# Work function, density of states near the Fermi level and surface energy of films with (10-10) faces

Listed here are 13 films with (10-10) faces, each with its work function, density of states near the Fermi level and surface energy as calculated in GPAW 26.7.0 at the PBEsol level.

| crystal | crystal structure | film | work function (eV) | DOS within 0.2 eV of the Fermi level (states/eV per atom) | surface energy (J/m²) |
|---|---|---|---|---|---|
| ZrTi2N3(10-10) | P-3m1 | 8.0 Å | 4.04 | 0.5 | 2.9 |
| CoRh(10-10) | NiAs type | 6.8 Å | 5.04 | 1.4 | 2.3 |
| TaC(10-10) | P6_3mc | 14.7 Å | 4.80 | 0.4 | 2.3 |
| Cu(10-10) | hcp | 13.1 Å | 4.77 | 0.4 | 1.7 |
| Pd2Ge(10-10) | P-62m | 5.8 Å | 4.75 | 0.3 | 1.6 |
| CoAg(10-10) | R-3m | 3.9 Å | 4.70 | 1.6 | 1.5 |
| Sc2In(10-10) | P6_3/mmc | 13.0 Å | 3.79 | 1.0 | 1.4 |
| Y(10-10) | hcp | 6.2 Å | 3.28 | 1.5 | 1.0 |
| CrPdSb2(10-10) | P-3m1 | 3.5 Å | 4.83 | 0.7 | 0.9 |
| PtBi(10-10) | NiAs type | 15.1 Å | 4.18 | 0.6 | 0.7 |
| InAg3(10-10) | P-3m1 | 10.4 Å | 4.24 | 0.3 | 0.6 |
| SrMg2(10-10) | P6_3/mmc | 5.6 Å | 2.77 | 0.9 | 0.6 |
| Si2GeC(10-10) | P6_3mc | 11.8 Å | 5.01 | 0.3 | 0.4 |

The work function does not follow the surface energy in any recognisable pattern across this set. ZrTi2N3(10-10) shows the highest surface energy in this set, 2.9 J/m², and Si2GeC(10-10) the lowest, 0.4 J/m².